# Values of band gaps for crystals that contain arsenic

The following 10 crystals that contain arsenic are shown with band gaps. The calculations used HSE03 and were run in the unnamed plane-wave code. Before these calculations, all crystal structures had been relaxed with r2SCAN. The mean atomic mass needs no calculation. The formula alone fixes it.

| crystal | band gap (eV) | mean atomic mass (u) |
|---|---|---|
| La3Pt3As4 (I-43d) | 0.00 | 130.2 |
| SrHg2AsP (P4mm) | 0.00 | 118.9 |
| La3Pd3As4 (I-43d) | 0.00 | 103.6 |
| Cd2Sn2AsP3 (Fmm2) | 0.28 | 78.8 |
| Cd2Sn2AsP3 (Cm) | 0.18 | 78.8 |
| Nb3AsP2 (C2) | 0.00 | 69.3 |
| SrZn2AsP (P4mm) | 0.79 | 64.9 |
| NaAsSe2 (R-3m) | 1.15 | 64.0 |
| LiAsSe2 (R-3m) | 1.24 | 60.0 |
| SrMg2AsP (P4mm) | 2.13 | 48.4 |

The mean atomic mass and the band gap tend to run opposite. A higher mean atomic mass usually comes with a smaller band gap. An exception is Cd2Sn2AsP3 (Fmm2). It has a higher mean atomic mass than Nb3AsP2 (78.8 u and 69.3 u), yet a larger band gap (0.28 eV and 0.00 eV).